# Density, mean nearest-neighbour distance and Young's modulus across crystals that contain thallium

Calculations with PBE+D3(BJ) in CP2K 2026.2 gave the density, mean nearest-neighbour distance and Young's modulus listed here. The table holds 6 crystals that contain thallium. Mean atomic mass comes from the formula alone. No calculation is needed.

```
crystal	density (g/cm³)	mean atomic mass (u)	mean nearest-neighbour distance (Å)	Young's modulus (GPa)
TlSbO2 (P4mm)	7.8	89.53	2.24	56.1
Ca2LiTl (Heusler)	4.4	72.87	3.29	52.7
InTlTe5 (I-4)	6.6	136.74	2.89	37.1
Tl2Te5 (I4/m)	7.2	149.54	2.95	34.5
MgTl2As2 (R-3m)	7.2	116.58	2.82	29.3
TlAg (CsCl type)	11.6	156.12	3.07	10.3
```

Compare Young's modulus and mean atomic mass. In most cases, the crystal with the higher Young's modulus has the lower mean atomic mass. The tendency does not hold for TlSbO2 and Ca2LiTl. The Young's modulus is 56.1 GPa for TlSbO2 and 52.7 GPa for Ca2LiTl. The mean atomic mass is 89.53 u for TlSbO2 and 72.87 u for Ca2LiTl, so higher for TlSbO2. The Young's modulus ranges from 10.3 GPa for TlAg to 56.1 GPa for TlSbO2.